## A table of layer spacing and mean nearest-neighbour distance for sheets that contain tellurium

The values in the table below are the layer spacing and mean nearest-neighbour distance of 9 sheets that contain tellurium, calculated with vdW-DF-C09 using SIESTA 5.4.2.

| crystal | form | layer spacing (Å) | mean nearest-neighbour distance (Å) |
|---|---|---|---|
| CoTe2 | 3 layers | 5.56 | 2.55 |
| NbTeS | 2 layers | 6.37 | 2.59 |
| Mo2Te3Se | 2 layers | 6.90 | 2.65 |
| MoTe2 | 2 layers | 6.98 | 2.74 |
| BiSbTe3 | 2 layers | 10.18 | 3.06 |
| Bi2Te3 | 2 layers | 10.25 | 3.11 |
| NiSb2Te4 | 2 layers | 13.32 | 2.86 |
| GeBi2Te3Se | 2 layers | 13.75 | 3.00 |
| GeBi2Te4 | 2 layers | 13.78 | 3.05 |

Of all the crystals in the table, GeBi2Te4 has the largest layer spacing, at 13.78 Å, while CoTe2 has the smallest, at 5.56 Å. The layer spacing follows the mean nearest-neighbour distance fairly well, in the sense that crystals whose mean nearest-neighbour distance is larger mostly have a larger layer spacing too. BiSbTe3 and NiSb2Te4 go against the trend. With a mean nearest-neighbour distance of 3.06 Å, BiSbTe3 lies above NiSb2Te4 at 2.86 Å, while its layer spacing is smaller, at 10.18 Å against 13.32 Å.